The table lists the change in volume per atom, density of states near the Fermi level and distance to the site's neighbours of 11 point defects in crystals that contain phosphorus. All values were calculated with PBEsol in GPAW 26.7.0.

| crystal | crystal structure | defect | change in volume (%) | DOS within 0.4 eV of the Fermi level (states/eV per atom) | mean distance to neighbours (Å) |
|---|---|---|---|---|---|
| AlBPN | Pmm2 | 25% C | 1.3 | 0.14 | 1.6445 |
| AlBP2 | C2/m | 6.25% Ge | 0.2 | 0.12 | 2.0413 |
| LiFeP | P4/nmm | Ni-doped, cell of 24 atoms | −0.1 | 0.38 | 2.2431 |
| NbP | WC type | 12.5% Cr, +1.5% biaxial strain in the (0001) plane | −1.9 | 0.37 | 2.4468 |
| WP | WC type | 25% S | −0.2 | 0.39 | 2.4477 |
| BaIr2P2 | I4/mmm | S-doped, cell of 25 atoms | −0.2 | 0.46 | 2.4696 |
| Cs2TiPCl | P-6m2 | Se-doped, cell of 35 atoms | 0.9 | 0.58 | 2.5730 |
| SiP2 | Pa-3 | Sb-doped, cell of 24 atoms | 4.0 | 0.14 | 2.6024 |
| In3AsP2 | I4/mmm | Zn-doped, cell of 30 atoms | −1.3 | 0.47 | 2.6448 |
| Li2Fe2AsP | P4mm | 25% Mg | 1.1 | 0.50 | 2.7631 |
| TiOsP | P-62m | 16.7% Nb | 0.6 | 0.58 | 2.8910 |

Density of states near the Fermi level and distance to the site's neighbours mostly rise together. A higher density of states near the Fermi level usually comes with a larger distance to the site's neighbours. WP with 25% S and Sb-doped SiP2 go against this trend. The density of states near the Fermi level of WP with 25% S is higher (0.39 states/eV per atom against 0.14 states/eV per atom). Yet its distance to the site's neighbours is smaller: 2.4477 Å against 2.6024 Å. Another exception involves Se-doped Cs2TiPCl and Zn-doped In3AsP2. Se-doped Cs2TiPCl has the higher density of states near the Fermi level, with 0.58 states/eV per atom compared with 0.47 states/eV per atom for Zn-doped In3AsP2. Even so, its distance to the site's neighbours of 2.5730 Å is smaller than the 2.6448 Å of Zn-doped In3AsP2.